Below are calculated values of the defect formation energy, maximum gap near the Fermi level and outward shift of the neighbours for 10 point defects in crystals that contain indium, obtained with PBEsol in the unnamed code.

| crystal | crystal structure | defect | defect formation energy (eV) | max. gap near the Fermi level (eV) | mean outward shift of neighbours (Å) |
|---|---|---|---|---|---|
| AlGa2InO6 | Cm | Ga vacancy (6-fold site), cell of 29 atoms | 9.096 | 1.590 | 0.284 |
| Al2InAs2P | P3m1 | P-on-As antisite (next to 3 Al and 1 In), cell of 54 atoms | -0.145 | 1.380 | -0.062 |
| Sc2GaInO6 | R3 | In-on-Sc antisite (site 1 of 2), cell of 40 atoms | 4.933 | 3.107 | 0.051 |
| ScInCu2O4 | P-3m1 | Cu-on-In antisite, −1% biaxial strain in the (0001) plane, cell of 32 atoms | 2.803 | 0.605 | -0.087 |
| Sc2AlIn2N5 | R3m | In vacancy (site 2 of 2), cell of 39 atoms | 4.499 | 1.855 | 0.102 |
| GaIn3O6 | R3 | Ga-on-In antisite (site 1 of 3), cell of 40 atoms | -0.335 | 1.292 | -0.118 |
| Sc2AlInO6 | R3 | O vacancy (site 1 of 2), cell of 39 atoms | 5.612 | 1.933 | 0.030 |
| ScInN2 | C2/m | Sc-on-In antisite, cell of 32 atoms | -4.537 | 1.417 | -0.052 |
| InGaZnO4 | R3m | In-on-Ga antisite, cell of 28 atoms | 1.394 | 1.090 | 0.127 |
| GaInO3 | Cm | Ga vacancy (4-fold site), cell of 29 atoms | 8.783 | 1.140 | 0.387 |

The outward shift of the neighbours tends to follow the defect formation energy, being larger for most crystals whose defect formation energy is higher. The O vacancy in Sc2AlInO6 and the In-on-Ga antisite in InGaZnO4 go against this tendency: with a defect formation energy of 5.612 eV, the O vacancy in Sc2AlInO6 exceeds the In-on-Ga antisite in InGaZnO4 (1.394 eV) in this respect, yet its outward shift of the neighbours, 0.030 Å, is smaller than that of the In-on-Ga antisite in InGaZnO4, 0.127 Å. The comparison of the Cu-on-In antisite in ScInCu2O4 and the Sc-on-In antisite in ScInN2 does not fit the tendency either, since the Cu-on-In antisite in ScInCu2O4 has the higher defect formation energy, 2.803 eV against -4.537 eV, while its outward shift of the neighbours is smaller, -0.087 Å against -0.052 Å for the Sc-on-In antisite in ScInN2. The 5 crystals that contain gallium have a mean outward shift of the neighbours of 0.146 Å, compared with -0.014 Å for the others. Across the table, the outward shift of the neighbours ranges from -0.118 Å for the Ga-on-In antisite in GaIn3O6 to 0.387 Å for the Ga vacancy in GaInO3. The defects here carry no charge, and their energies assume exchange of atoms with the pure elements.